Calculated maximum zone-centre phonon frequency without LO shift and elastic constant C33 of crystals that contain tellurium

The table below lists the maximum zone-centre phonon frequency without LO shift and elastic constant C33 of 6 crystals that contain tellurium, which I calculated with PET-OMAD-S in UPET.

```
crystal,"max. phonon at Γ, no LO shift (cm⁻¹)",C33 (GPa)
Ba2ZrTiTe6 (P-3m1),243.05,70
MgZn2Te3 (P3m1),272.34,79
LiBiTe2 (R-3m),212.04,39
CaAl2Te4 (P-42m),356.11,27
NbBiTe2 (P-3m1),249.15,72
CdPb2Te2S (P-3m1),182.22,64
```

If we sort the table by elastic constant C33, CaAl2Te4 comes at one end with 27 GPa and MgZn2Te3 at the other with 79 GPa. In this set, the maximum zone-centre phonon frequency without LO shift and the elastic constant C33 appear to vary independently of each other.